### Calculated minimum optical phonon frequency and volume per atom for crystals of space group Immm

Below are the minimum optical phonon frequency and volume per atom for 8 crystals of space group Immm. All values are my own calculations, done with rigid-ion Morse in LAMMPS 22 Jul 2025.

\begin{tabular}{lrr}
\hline
crystal & min. optical phonon at Γ (cm⁻¹) & volume per atom (Å³) \\
\hline
TiSi2SnO8 & -172.7 & 9.73 \\
TiSn3O8 & 130.2 & 11.59 \\
ZrSi2SnO8 & -252.1 & 10.31 \\
Zr2TiO6 & -48.7 & 10.70 \\
Zr4TiO10 & -94.7 & 10.83 \\
Si3SnO8 & -207.3 & 9.25 \\
BaSr4O5 & 79.3 & 17.77 \\
Si2GeSnO8 & -121.0 & 9.48 \\
\hline
\end{tabular}

Sorting by volume per atom roughly sorts by minimum optical phonon frequency too, since larger volumes per atom tend to come with higher minimum optical phonon frequencies. One pair that does not fit is ZrSi2SnO8 (volume per atom 10.31 Å³, minimum optical phonon frequency -252.1 cm⁻¹) and Si2GeSnO8 (volume per atom 9.48 Å³, minimum optical phonon frequency -121.0 cm⁻¹). The volume per atom of ZrSi2SnO8 is larger, and still its minimum optical phonon frequency is lower. The volume per atom ranges from 9.25 Å³ for Si3SnO8 to 17.77 Å³ for BaSr4O5. A negative entry in the phonon column marks an imaginary frequency. I take that as a sign that this form of the structure is not stable.